A comparison of Young's modulus, longitudinal speed of sound, elastic constant C33 and elastic constant C13 in crystals of two elements

The table below lists the Young's modulus, longitudinal speed of sound, elastic constant C33 and elastic constant C13 of 18 crystals of two elements. All values were calculated with SevenNet-0 in SevenNet 0.13.0.

```
crystal           Young's modulus (GPa)  longitudinal speed of sound (km/s)  C33 (GPa)  C13 (GPa)
MgB2 (P6/mmm)                       185                               9.531      202.2         51
Si7Ge (P-4m2)                       115                               7.418      136.2         63
TaB2 (P6_3/mmc)                     336                               6.403      580.0        193
Al2Fe5 (R-3m)                       141                               5.655      297.6         92
Ni2O3 (R-3c)                         79                               5.433      216.3        103
Ni3Ir (R-3m)                        205                               5.251      432.6        147
TiPd (P4/mmm)                        52                               4.599      245.1        143
NiPt (P4/mmm)                       194                               4.594      292.5        213
MnIr (P4/mmm)                       221                               4.537      372.4        164
NbW2 (I4/mmm)                       110                               4.515      296.2        223
Ir3Ge (I4/mcm)                      144                               4.333      355.2        244
Cu3Ir (R-3m)                        122                               4.312      233.4        106
Ag2F (CdI2 type)                     52                               3.692      168.9         80
CdFe (P6/mmm)                        56                               3.202      126.7          7
Ag5Au4 (I4/mmm)                      37                               3.035      124.0        101
Au4Ru (R-3m)                         67                               3.015      133.6         90
Hf5Cd (P-62m)                        18                               2.870      109.7        100
Mg3Bi2 (P-3m1)                       26                               2.719       51.3         22
```

Looking at the longitudinal speed of sound, the two ends of the range are MgB2 with 9.531 km/s and Mg3Bi2 with 2.719 km/s. The longitudinal speed of sound and the Young's modulus seem to follow each other: in most cases, a crystal with a higher longitudinal speed of sound also has a higher Young's modulus.

Si7Ge and MnIr go against this tendency. Si7Ge has the higher longitudinal speed of sound of the two (7.418 km/s against 4.537 km/s), but its Young's modulus (115 GPa) is lower than that of MnIr (221 GPa). TiPd and NiPt are almost equal in longitudinal speed of sound, at 4.599 km/s and 4.594 km/s, yet they differ clearly in Young's modulus, which is 52 GPa for TiPd and 194 GPa for NiPt.